## Calculated surface energy and mean nearest-neighbour distance of films with (100) faces

The entries of the following table give the surface energy and mean nearest-neighbour distance of 8 films with (100) faces, as computed with PET-MAD-S 1.6 in UPET.

| crystal | crystal structure | film | surface energy (J/m²) | mean nearest-neighbour distance (Å) |
|---|---|---|---|---|
| KGaF4(100) | I-4m2 | 3.7 Å | 0.28 | 1.957 |
| GaInN2(100) | Pmn2_1 | 10.0 Å | 1.43 | 1.957 |
| Ti4CN(100) | Cmmm | 7.1 Å | 2.69 | 2.057 |
| WO3(100) | P4/ncc | 13.2 Å | 0.89 | 1.785 |
| TiPt(100) | Pmma | 9.3 Å | 1.90 | 2.647 |
| CdHgS2(100) | Pna2_1 | 7.2 Å | 0.30 | 2.463 |
| Al4GaSb5(100) | Imm2 | 8.7 Å | 0.65 | 2.654 |
| Au3Bi(100) | Pmmn | 11.6 Å | 0.85 | 2.839 |

Of the crystals listed, Au3Bi(100) has the largest mean nearest-neighbour distance (2.839 Å), while the smallest mean nearest-neighbour distance belongs to WO3(100) (1.785 Å). Neither a rising nor a falling tendency of the mean nearest-neighbour distance with the surface energy can be made out in these data.